The values in the table are not measured but calculated: volume per atom and density for 10 crystals of three elements, obtained with r2SCAN-L in VASP.

| crystal | structure | volume per atom (Å³) | density (g/cm³) |
|---|---|---|---|
| Ca2MgTe3 | Cc | 39.869 | 3.382 |
| Ti2AlN | P6_3/mmc | 13.049 | 4.350 |
| GeSnP2 | I-42d | 22.869 | 4.598 |
| MgSnO3 | Cmcm | 10.866 | 5.838 |
| GaAlN2 | R-3m | 8.852 | 5.849 |
| MgCdTe2 | P-3m1 | 27.305 | 5.959 |
| Al4Ni3Ag | Cmmm | 12.882 | 6.314 |
| Al3Cu2Rh | P4/mmm | 13.148 | 6.545 |
| TiCu4Ru | F-43m | 12.707 | 8.780 |
| FeNiPt2 | P4/mmm | 13.726 | 15.265 |

- Comparing the volume per atom and the density column, we find no clear trend between them.
- Two quantities fix the density: the mean atomic mass and the volume per atom. Their ratio, with u and Å³ as units and multiplied by 1.6605, gives the density in g/cm³.
- Looking down the density column, the largest value belongs to FeNiPt2 (15.265 g/cm³) and the smallest to Ca2MgTe3 (3.382 g/cm³).